Calculated mean nearest-neighbour distance and density of crystals of space group P3m1

We begin with a table of 11 crystals of space group P3m1. It shows the mean nearest-neighbour distance and density of each crystal, calculated in GPAW 26.7.0 with LDA.

<table>
<tr><th>crystal</th><th>mean nearest-neighbour distance (Å)</th><th>density (g/cm³)</th></tr>
<tr><td>LiBSe2</td><td>2.077</td><td>4.2</td></tr>
<tr><td>Ga4SeS3</td><td>2.357</td><td>4.4</td></tr>
<tr><td>TaNbCrC3</td><td>2.123</td><td>10.1</td></tr>
<tr><td>SiSnPb2</td><td>2.707</td><td>7.2</td></tr>
<tr><td>GeSeS</td><td>2.455</td><td>5.1</td></tr>
<tr><td>Mo2TeSe2S</td><td>2.496</td><td>7.1</td></tr>
<tr><td>Ga4TeSeS2</td><td>2.415</td><td>4.9</td></tr>
<tr><td>Ge2PbC3</td><td>1.883</td><td>7.7</td></tr>
<tr><td>Si3Ge5Pb3C</td><td>2.387</td><td>6.4</td></tr>
<tr><td>Sn3TeSeS</td><td>2.929</td><td>6.3</td></tr>
<tr><td>HfMoC</td><td>2.151</td><td>11.7</td></tr>
</table>

For the crystals listed, mean nearest-neighbour distance and density appear to be unrelated.

Not every crystal in this list is known to be makeable. Calculations of this kind cannot decide that, and some of these crystals exist only on paper.